Crystals that contain rubidium: effective electron masses

We calculated the effective electron masses of 8 crystals that contain rubidium. The method was PBEsol, and the program was FLEUR MaX-R8.1. The mean atomic mass is derived from the formula of each crystal. It is not an output of the calculations.

| crystal | structure | mean atomic mass (u) | electron mass (mₑ) |
|---|---|---|---|
| CsRbICl | P4mm | 95.2 | 0.4 |
| RbKIBr | P4/mmm | 82.8 | 0.3 |
| Rb2ClF | P4/mmm | 56.3 | 0.5 |
| CsRbPdCl6 | F-43m | 59.7 | 0.8 |
| RbPbI2Br | P4/mmm | 125.3 | 0.2 |
| RbCdF3 | cubic perovskite | 51.0 | 0.4 |
| CsRbSe | P4/nmm | 99.1 | 0.3 |
| Rb2Te | antifluorite | 99.5 | 0.3 |

The mean atomic mass generally decreases with increasing effective electron mass. This holds for most, though not necessarily all, of the crystals. An example against the trend is CsRbPdCl6. Its effective electron mass of 0.8 mₑ exceeds the 0.4 mₑ of RbCdF3. Its mean atomic mass of 59.7 u is nonetheless higher than that of RbCdF3, which is 51.0 u. Of all crystals listed, CsRbPdCl6 has the largest effective electron mass (0.8 mₑ). RbPbI2Br has the smallest effective electron mass (0.2 mₑ). Of the crystals listed, 3 contain chlorine. These have a mean effective electron mass of 0.6 mₑ, compared with 0.3 mₑ for the remainder.